The table lists volume per atom and lattice parameter c for 7 crystals of space group R3m that contain tellurium, calculated with PBEsol+D3 in GPAW. The mean atomic mass is not a calculated result. It follows from the formula.

| crystal | mean atomic mass (u) | volume per atom (Å³) | c (Å) |
|---|---|---|---|
| BiAsTeSe2 | 113.89 | 25.64 | 27.510 |
| Ga2TeSe | 86.50 | 26.45 | 24.021 |
| InBiTeSe2 | 121.87 | 26.98 | 27.406 |
| BiSbTeSe2 | 123.26 | 27.80 | 28.022 |
| GaTlTeSe | 120.17 | 28.68 | 24.095 |
| BiSbTe2Se | 132.98 | 29.59 | 28.662 |
| GaInTe2 | 109.94 | 30.95 | 24.846 |

- BiSbTe2Se has the largest lattice parameter c (28.662 Å), Ga2TeSe the smallest (24.021 Å).
- The lattice parameter c and the mean atomic mass tend to rise together, with some exceptions.
- BiAsTeSe2 and InBiTeSe2 run against this: BiAsTeSe2 has the larger lattice parameter c (27.510 Å against 27.406 Å), yet its mean atomic mass is lower, 113.89 u against 121.87 u.
- Averaged over the 3 crystals that contain gallium, the lattice parameter c is 24.321 Å, against 27.900 Å for the remaining ones.